Crystals that contain aluminium: computed elastic constant C12 and volume per atom

Using UPET 0.3.1 with PET-OMat-S, the elastic constant C12 and volume per atom were calculated for 19 crystals that contain aluminium, and the table below gives the values. Derived from the formula alone, the mean atomic mass is not a calculated result.

```
crystal	structure	mean atomic mass (u)	C12 (GPa)	volume per atom (Å³)
AlCo5Si4	P4/mmm	43.40	166	10.979
AlNi3	Cu3Au type	50.77	155	11.229
Al2In3BN6	P31m	41.11	116	12.306
Al3Ni2Rh	P4/mmm	50.21	125	12.559
Al3CoN	R3m	30.78	138	12.984
Al4Ga3As2N5	R3m	38.36	58	14.065
Al9Ni2Pt	P4/mmm	46.28	80	14.347
AlAgRhRu	F-43m	84.71	161	14.771
TiAlPt2	P4/mmm	116.25	135	15.058
Al3Mo	I4/mmm	44.22	178	15.193
Al2CuAg2	R3m	66.65	73	15.966
ZrHfAlFe	F-43m	88.14	121	17.029
AlB2Sb2P	I-4m2	53.85	53	19.104
Al2PCl	R-3m	30.10	34	19.760
Zn2AlAgS4	I-42m	49.23	57	20.905
AlInAsP	P3m1	61.92	43	24.923
ScAlAs2	R3m	55.45	38	26.135
Al2BiAs	P3m1	84.47	32	28.268
AlGaBi2	I-42d	128.67	26	33.786
```

On the whole, a higher elastic constant C12 goes with a smaller volume per atom in this table. Compared with Al2In3BN6, Al3Mo has the higher elastic constant C12 (178 GPa against 116 GPa). Even so, its volume per atom is larger: 15.193 Å³ against 12.306 Å³. With 178 GPa, Al3Mo shows the highest elastic constant C12 of the set, whereas AlGaBi2, at 26 GPa, shows the lowest elastic constant C12. Averaged over the 4 crystals that contain arsenic, the elastic constant C12 is 43 GPa. For the remaining crystals the mean is 108 GPa.